Computed maximum zone-centre phonon frequency without LO shift, lattice parameter a and elastic constant C33 of crystals of space group P-3m1 that contain antimony

The data cover 9 crystals of space group P-3m1 that contain antimony. For each one the table gives the maximum zone-centre phonon frequency without LO shift, lattice parameter a and elastic constant C33. We calculated them with PET-OMat-S, using UPET.

```
crystal	max. phonon at Γ, no LO shift (cm⁻¹)	a (Å)	C33 (GPa)
CrFeSb2	226	4.03	178.62
NiAuSb2	201	4.23	162.08
CuAuSb2	178	4.35	125.87
ZnNiSb2	211	4.28	110.53
YbAl2Sb2	228	4.92	72.12
Mg3Sb2	238	4.60	67.41
NaLi2LaSb2	335	4.75	63.80
ScMn2Sb2	208	4.37	61.63
BaSrIn4Sb4	172	4.67	51.22
```

Crystals with a larger lattice parameter a mostly have a lower elastic constant C33. There are exceptions. One exception is YbAl2Sb2. It has a larger lattice parameter a than ScMn2Sb2 (4.92 Å against 4.37 Å), but its elastic constant C33 is higher (72.12 GPa against 61.63 GPa). The elastic constant C33 is highest for CrFeSb2 and lowest for BaSrIn4Sb4. The values are 178.62 GPa and 51.22 GPa.